Calculations with SevenNet-0 in SevenNet gave the mean nearest-neighbour distance and surface energy shown here. The set covers 7 films with (010) faces.

| crystal | crystal structure | film | mean nearest-neighbour distance (Å) | surface energy (J/m²) |
|---|---|---|---|---|
| Co2Si(010) | Pnma | 5.6 Å | 2.3155 | 2.026 |
| HfSiO4(010) | Cmmm | 16.4 Å | 1.8556 | 1.177 |
| YNbO4(010) | P2/c | 10.8 Å | 1.9630 | 1.071 |
| AlGa2AsP2(010) | Cm | 5.9 Å | 2.3606 | 0.706 |
| MgAl5(010) | C2/m | 8.8 Å | 2.7786 | 0.646 |
| AlGa2SbAs2(010) | Cm | 8.4 Å | 2.4888 | 0.475 |
| SnPb2SeS2(010) | Cm | 8.5 Å | 2.7270 | 0.159 |

- In most cases, where the mean nearest-neighbour distance is larger, the surface energy is lower.
- Co2Si(010) goes against this. Its mean nearest-neighbour distance is larger than that of HfSiO4(010) (2.3155 Å against 1.8556 Å). Yet its surface energy is higher (2.026 J/m² against 1.177 J/m²).
- Top of the range in surface energy: Co2Si(010), 2.026 J/m². Bottom: SnPb2SeS2(010), 0.159 J/m².